The table below lists the minimum optical phonon frequency and lattice parameter a of 6 crystals of space group R-3, as calculated with rigid-ion Morse in LAMMPS 22 Jul 2025.

```json
[
  {"crystal": "CrFeO3", "min. optical phonon at Γ (cm⁻¹)": 222.35, "a (Å)": 4.98},
  {"crystal": "TiZnO3", "min. optical phonon at Γ (cm⁻¹)": 141.26, "a (Å)": 5.07},
  {"crystal": "MgTiO3", "min. optical phonon at Γ (cm⁻¹)": 214.95, "a (Å)": 5.10},
  {"crystal": "CoSnO3", "min. optical phonon at Γ (cm⁻¹)": 134.28, "a (Å)": 5.28},
  {"crystal": "ZrCoO3", "min. optical phonon at Γ (cm⁻¹)": 136.29, "a (Å)": 5.38},
  {"crystal": "SiSn3O8", "min. optical phonon at Γ (cm⁻¹)": 110.04, "a (Å)": 6.92}
]
```

No crystal in the table exceeded SiSn3O8 in lattice parameter a (6.92 Å), and none fell below CrFeO3 (4.98 Å). Crystals with a higher minimum optical phonon frequency tended to have a smaller lattice parameter a. One exception was MgTiO3, whose minimum optical phonon frequency of 214.95 cm⁻¹ was higher than the 141.26 cm⁻¹ of TiZnO3, while its lattice parameter a, 5.10 Å, was larger than that of TiZnO3, 5.07 Å.